Mean nearest-neighbour distance, density and formation energy of crystals of three elements

For this exercise I calculated the mean nearest-neighbour distance, density and formation energy of 18 crystals of three elements with PET-OMat-S, running UPET, and collected the results in the table below. The formula alone fixes the mean atomic mass, so this column does not depend on the calculations.

| crystal | structure | mean atomic mass (u) | mean nearest-neighbour distance (Å) | density (g/cm³) | formation energy (eV/atom) |
|---|---|---|---|---|---|
| Al2CoIr | P4/mmm | 76.28 | 2.520 | 9.986 | −0.783 |
| CaCuSb | P6_3/mmc | 75.13 | 2.815 | 5.297 | −0.655 |
| ZnSiP2 | P3m1 | 38.85 | 2.267 | 3.296 | −0.197 |
| CdHg5Se6 | C2 | 132.43 | 2.547 | 7.682 | −0.230 |
| Hf3SnC4 | P-43m | 87.78 | 2.186 | 8.983 | −0.027 |
| ZrNiGe2 | Immm | 73.79 | 2.472 | 7.213 | −0.298 |
| AlIn3N4 | P3m1 | 53.43 | 2.070 | 6.045 | −0.251 |
| SrSnP | P-6m2 | 79.10 | 3.013 | 4.582 | −0.490 |
| Mg2CdH6 | Fm-3m | 18.56 | 2.067 | 3.231 | 0.375 |
| TaNiGe2 | I4/mmm | 96.23 | 2.686 | 10.600 | 0.056 |
| TaV7N8 | Fmm2 | 40.60 | 2.064 | 7.546 | −1.212 |
| Ga5BP6 | P3m1 | 45.44 | 2.272 | 3.913 | −0.288 |
| Hf3TiN4 | Pm-3m | 79.92 | 2.239 | 11.818 | −1.791 |
| ZrTi7Si8 | Amm2 | 40.69 | 2.606 | 4.409 | −0.536 |
| ZnSiN2 | Pna2_1 | 30.37 | 1.829 | 4.769 | −0.840 |
| CoNiSi4 | P4/nmm | 38.33 | 2.314 | 4.909 | −0.422 |
| In4As3P | I2_12_12_1 | 89.38 | 2.636 | 5.149 | −0.230 |
| Ga2In5N7 | R3m | 57.97 | 2.087 | 6.478 | −0.063 |

A higher mean atomic mass tends to come with a higher density here, although the pattern is not strict. There are exceptions, such as SrSnP and TaV7N8: SrSnP has the higher mean atomic mass (79.10 u against 40.60 u), yet its density is lower (4.582 g/cm³ against 7.546 g/cm³). Why is SrSnP less dense than TaV7N8 when its atoms are heavier? Each atom takes up more space, 28.666 Å³ against 8.934 Å³. Density is mean atomic mass over volume per atom, so the larger volume outweighs the extra mass. I also find an exception in CdHg5Se6 and Hf3TiN4. With a higher mean atomic mass than Hf3TiN4 (132.43 u versus 79.92 u), CdHg5Se6 still has a lower density, 7.682 g/cm³ versus 11.818 g/cm³. The volume per atom is 28.627 Å³ for CdHg5Se6 and 11.230 Å³ for Hf3TiN4. This is why CdHg5Se6 is less dense than Hf3TiN4 despite its heavier atoms: density is mean atomic mass divided by volume per atom. Compare Al2CoIr and CaCuSb: almost equal in mean atomic mass, at 76.28 u and 75.13 u, yet far apart in density, at 9.986 g/cm³ and 5.297 g/cm³. The 4 crystals that contain phosphorus have a mean density of 4.235 g/cm³. For the others the mean is 7.069 g/cm³. The density ranges from 3.231 g/cm³ for Mg2CdH6 up to 11.818 g/cm³ for Hf3TiN4.